## Work function and density of states near the Fermi level in films with (100) faces

The following table gives work function and density of states near the Fermi level for 9 films with (100) faces. Each value is a calculated one. The method is RPBE, and the program is SIESTA 5.4.2. A separate relaxation with PBEsol gave the crystal structures used here.

```
crystal       crystal structure    film  work function (eV)  DOS within 0.2 eV of the Fermi level (states/eV per atom)
TiAg(100)                P4/nmm   5.7 Å                 3.1                                                       1.06
Mn2FeSn(100)               Ama2   4.2 Å                 4.1                                                       0.93
PdIrGe(100)              P4/nmm   5.7 Å                 4.6                                                       0.74
Ta2Se(100)               P4/nmm   5.0 Å                 3.4                                                       0.64
MgCuS2(100)                C2/m   6.7 Å                 5.1                                                       0.53
TiPtSi2(100)             Pmn2_1   8.0 Å                 4.1                                                       0.48
TaAl3(100)               I4/mmm  11.5 Å                 4.0                                                       0.40
TaNbC2(100)                C2/m   4.4 Å                 3.0                                                       0.31
WSnO4(100)                 Cmmm   6.8 Å                 4.8                                                       0.23
```

The work function and the density of states near the Fermi level show no clear relation in this table. In this table, the density of states near the Fermi level of TiAg(100) is the highest, at 1.06 states/eV per atom. That of WSnO4(100) is the lowest, at 0.23 states/eV per atom.